# Table of band gap, maximum lasting d-shell moment and maximum instantaneous d-shell moment: crystals that contain oxygen

The table below lists the band gap, maximum lasting d-shell moment and maximum instantaneous d-shell moment of 7 crystals that contain oxygen, calculated at the PBEsol+DMFT level with w2dynamics. The crystal structures were relaxed beforehand with r2SCAN. DMFT describes the paramagnet at 600 K.

```
crystal	structure	band gap (eV)	max. lasting moment of a d shell (μB)	max. instantaneous moment of a d shell (μB)
Ba2Fe2Se2Cl2O	I4/mmm	2.0	3.851	3.873
MgFeO2	P4/mmm	3.2	3.838	3.858
BaNi4O8	R-3m	0.6	1.728	1.809
Sr4TiRuO8	Cmmm	0.5	1.653	2.023
CaPd4O8	R-3m	0.8	1.591	1.696
NbPbO3	cubic perovskite	0.0	0.198	1.490
Zr5TiO6	P-6	0.0	0.000	1.433
```

On the whole, crystals with a larger band gap also have a larger maximum lasting d-shell moment. MgFeO2 and Ba2Fe2Se2Cl2O are an exception: the band gap of MgFeO2 is larger (3.2 eV against 2.0 eV), but its maximum lasting d-shell moment of 3.838 μB is smaller than that of Ba2Fe2Se2Cl2O (3.851 μB).